### Band gap and mean nearest-neighbour distance of sheets that contain tungsten

The following table holds 7 sheets that contain tungsten. For each of them the band gap and mean nearest-neighbour distance were calculated with optB86b-vdW, and the program used was VASP 6.6.1.

```
crystal	form	band gap (eV)	mean nearest-neighbour distance (Å)
WMoS4	single layer	1.8	2.4087
WMoSe4	single layer	1.5	2.5373
WSe2	2 layers	1.3	2.5443
WTeS	single layer	1.3	2.5302
W2MoTe3S3	single layer	1.2	2.5230
WTe2	3 layers	0.9	2.7346
WSnSe2S2	single layer	0.0	2.4931
```

The band gap and the mean nearest-neighbour distance do not appear to be related in any clear way here. If we take the 3 crystals that contain molybdenum, their band gap averages 1.5 eV. For the rest of the table the average is 0.9 eV. The band gap ranges from 0.0 eV for WSnSe2S2 up to 1.8 eV for WMoS4.